Calculated mean nearest-neighbour distance, work function, surface energy and density of states near the Fermi level of films that contain aluminium

This table collects the calculated mean nearest-neighbour distance, work function, surface energy and density of states near the Fermi level of 15 films that contain aluminium. VASP 6.6.1 serves for all calculations, which use PBEsol.

| crystal | crystal structure | film | mean nearest-neighbour distance (Å) | work function (eV) | surface energy (J/m²) | DOS within 0.2 eV of the Fermi level (states/eV per atom) |
|---|---|---|---|---|---|---|
| Al2PN(11-20) | R-3m | 6.3 Å | 2.012 | 4.436 | 0.53 | 0.142 |
| Mg4AlSb(11-20) | R-3m | 7.0 Å | 2.783 | 3.943 | 0.68 | 0.461 |
| Al5NiAg2(110) | Pmm2 | 7.0 Å | 2.579 | 4.352 | 0.77 | 0.302 |
| ZnAl2(10-10) | CdI2 type | 12.1 Å | 2.704 | 4.288 | 0.99 | 0.349 |
| AlPt(110) | P4/mmm | 18.1 Å | 2.623 | 4.859 | 1.02 | 0.329 |
| Al4RuMo(010) | Cmmm | 12.7 Å | 2.577 | 3.860 | 1.16 | 0.619 |
| Al12Mo(001) | Im-3 | 7.5 Å | 2.673 | 4.115 | 1.29 | 0.391 |
| Al2Cu(111) | antifluorite | 13.2 Å | 2.457 | 4.236 | 1.40 | 0.406 |
| Y2AlNi2(100) | Immm | 4.1 Å | 2.484 | 3.451 | 1.47 | 1.054 |
| Al3Cu3Ru4(100) | C2/m | 14.5 Å | 2.502 | 4.077 | 1.55 | 0.795 |
| Sc2Al(10-10) | P6_3/mmc | 16.8 Å | 2.856 | 3.701 | 1.56 | 1.087 |
| AlNiCu2(11-20) | R-3m | 7.8 Å | 2.429 | 4.492 | 1.59 | 0.638 |
| Al3Rh(110) | P4/mmm | 10.1 Å | 2.602 | 4.572 | 1.68 | 0.583 |
| TiAl2Co2(110) | I4mm | 6.0 Å | 2.407 | 4.587 | 2.16 | 0.972 |
| AlMoB(001) | Cmcm | 7.7 Å | 2.141 | 4.427 | 3.06 | 0.497 |

The surface energy and the density of states near the Fermi level follow a common trend: where the surface energy is higher, the density of states near the Fermi level is usually higher too. AlMoB(001) and Y2AlNi2(100) illustrate a departure: the surface energy is 3.06 J/m² for AlMoB(001) and 1.47 J/m² for Y2AlNi2(100), but the density of states near the Fermi level of AlMoB(001) (0.497 states/eV per atom) is lower than that of Y2AlNi2(100) (1.054 states/eV per atom). Sc2Al(10-10) and AlNiCu2(11-20) show that a similar surface energy (1.56 J/m², 1.59 J/m²) does not imply a similar density of states near the Fermi level (1.087 states/eV per atom, 0.638 states/eV per atom). Sc2Al(10-10) has the highest density of states near the Fermi level in the table (1.087 states/eV per atom), and Al2PN(11-20) has the lowest density of states near the Fermi level (0.142 states/eV per atom).